**Calculated mean nearest-neighbour distance and surface energy of films that contain titanium**

Every value in the table below is a calculated one: UPET was used with PET-MAD-S 1.6 to obtain the mean nearest-neighbour distance and surface energy of 7 films that contain titanium.

| crystal | crystal structure | film | mean nearest-neighbour distance (Å) | surface energy (J/m²) |
|---|---|---|---|---|
| TiAl(110) | P4/mmm | 10.0 Å | 2.78 | 1.9 |
| Ti3In3Ir2(10-10) | P-62m | 19.0 Å | 2.70 | 1.9 |
| TiRu2(001) | I4_1/amd | 11.7 Å | 2.62 | 2.5 |
| TiSiGe(001) | P2/c | 8.4 Å | 2.48 | 1.7 |
| TiCu4S4(001) | I-42m | 5.3 Å | 2.20 | 0.4 |
| HfTi2N3(110) | I4/mmm | 4.3 Å | 2.10 | 1.5 |
| Ti2C(11-20) | R-3m | 7.7 Å | 2.06 | 3.2 |

TiAl(110) stands out with the largest mean nearest-neighbour distance in the table (2.78 Å), while the smallest mean nearest-neighbour distance belongs to Ti2C(11-20) (2.06 Å). If you compare the mean nearest-neighbour distance with the surface energy crystal by crystal, no clear trend appears.